Maximum atomic spin moment, degree of spin polarisation near the Fermi level and density of states near the Fermi level of crystals that contain hafnium

Calculations with AM05 in SIESTA were performed for 7 crystals that contain hafnium, and the resulting maximum atomic spin moment, degree of spin polarisation near the Fermi level and density of states near the Fermi level are collected in the table below. The crystal structures had been relaxed with PBEsol before these calculations. The values of the mean atomic mass follow directly from the chemical formula and are not calculated results.

```
crystal,structure,max. spin moment of an atom (μB),degree of spin polarisation (%),DOS within 0.2 eV of the Fermi level (states/eV per atom),mean atomic mass (u)
HfCr2CN2,I4/mmm,2.28,60.1,0.7,53.75
HfMnGa2,Cmmm,2.54,3.1,0.6,93.22
HfVO4,Cmmm,0.99,100.0,0.6,48.90
HfVO4,R-3m,1.06,100.0,0.5,48.90
HfTaCrN3,Imm2,2.05,1.6,0.4,75.58
ZrHfCrN3,P3m1,1.85,4.5,0.3,60.62
La2HfCoO6,P4/mmm,0.38,21.1,0.2,61.12
```

Crystals with a higher degree of spin polarisation near the Fermi level mostly have a lower mean atomic mass. An exception is found in HfMnGa2 and HfTaCrN3: HfMnGa2 has the higher degree of spin polarisation near the Fermi level of the two (3.1 % against 1.6 %), yet its mean atomic mass is higher than that of HfTaCrN3 (93.22 u against 75.58 u). Taken together, the 3 crystals that contain oxygen give a mean degree of spin polarisation near the Fermi level of 73.7 %, the remaining ones a mean of 17.3 %.